The table lists the degree of spin polarisation near the Fermi level, density of states near the Fermi level and net spin moment per atom of 13 crystals of three elements, calculated with revTPSS in VASP. All crystal structures had first been relaxed with r2SCAN, and the calculations start from these. The mean atomic mass is not a result of the calculations. It follows directly from the chemical formula.

| crystal | structure | mean atomic mass (u) | degree of spin polarisation (%) | DOS within 0.2 eV of the Fermi level (states/eV per atom) | net moment per atom (μB) |
|---|---|---|---|---|---|
| CuRu2Sn | Heusler | 96 | 32 | 1.212 | 0.29 |
| Ti2TaCo6 | C222 | 70 | 60 | 1.151 | 0.40 |
| Fe3Pd3Pt2 | P-4m2 | 110 | 55 | 0.820 | 1.38 |
| Fe4Co5Ni | P4/mmm | 58 | 59 | 0.722 | 2.05 |
| MnFe3Co2 | P-3m1 | 57 | 9 | 0.715 | 2.36 |
| NbVO4 | Cmmm | 35 | 93 | 0.515 | 0.33 |
| MnPtBi | P4_2/mmc | 153 | 12 | 0.477 | 1.51 |
| MnPtSb | P4_2/mmc | 124 | 11 | 0.449 | 1.51 |
| MnPtGe | P4_2/mmc | 108 | 6 | 0.445 | 1.41 |
| MnPtSn | P4_2/mmc | 123 | 14 | 0.436 | 1.46 |
| LaTiO3 | P3m1 | 47 | 100 | 0.434 | 0.20 |
| MnHO2 | Cmcm | 22 | 100 | 0.329 | 1.00 |
| La2NiO4 | I4/mmm | 57 | 61 | 0.216 | 0.24 |

The largest net spin moment per atom belongs to MnFe3Co2, at 2.36 μB. The smallest net spin moment per atom belongs to LaTiO3, at 0.20 μB. The net spin moment per atom mostly runs against the degree of spin polarisation near the Fermi level: crystals with a higher degree of spin polarisation near the Fermi level generally show a smaller net spin moment per atom. The trend does not hold for Fe4Co5Ni and MnPtGe. Although Fe4Co5Ni has the higher degree of spin polarisation near the Fermi level, 59 % compared with 6 %, its net spin moment per atom of 2.05 μB is larger than that of MnPtGe, 1.41 μB. A mean net spin moment per atom of 1.93 μB is found for the 3 crystals that contain iron, against 0.83 μB for the remaining ones.